Calculated density and Debye temperature of crystals that contain lanthanum

We calculated the density and Debye temperature of 16 crystals that contain lanthanum with PET-OMAD-S in UPET, and the table summarizes the results.

```
crystal	structure	density (g/cm³)	elastic Debye temperature (K)
La3Ge2N3O4	Immm	7.34	554
SrLa3	Cu3Au type	5.60	115
LaCu2Si2	Fmmm	6.48	407
LaHfPt2	Amm2	13.82	181
La4SeSO4	C2/m	6.08	310
LaY	P4/mmm	5.81	143
La2Al4Cu3Ag3	Amm2	6.90	308
La3Lu4ScS12	Pm	5.61	207
La3PbTe4	Pm-3m	7.17	147
LaCu5	P6/mmm	8.28	262
La4PS3	Pm-3m	5.64	266
La3C2I	P-3m1	6.46	197
LaHg3	Cu3Au type	12.03	124
K3LaY2Te6	C2/m	4.69	181
LaPd3	Cu3Au type	10.81	416
La2PS	P4/mmm	5.49	247
```

Sorting the table by density does not bring the Debye temperature into any recognizable order. Looking at the density column, the largest value is 13.82 g/cm³ for LaHfPt2 and the smallest is 4.69 g/cm³ for K3LaY2Te6.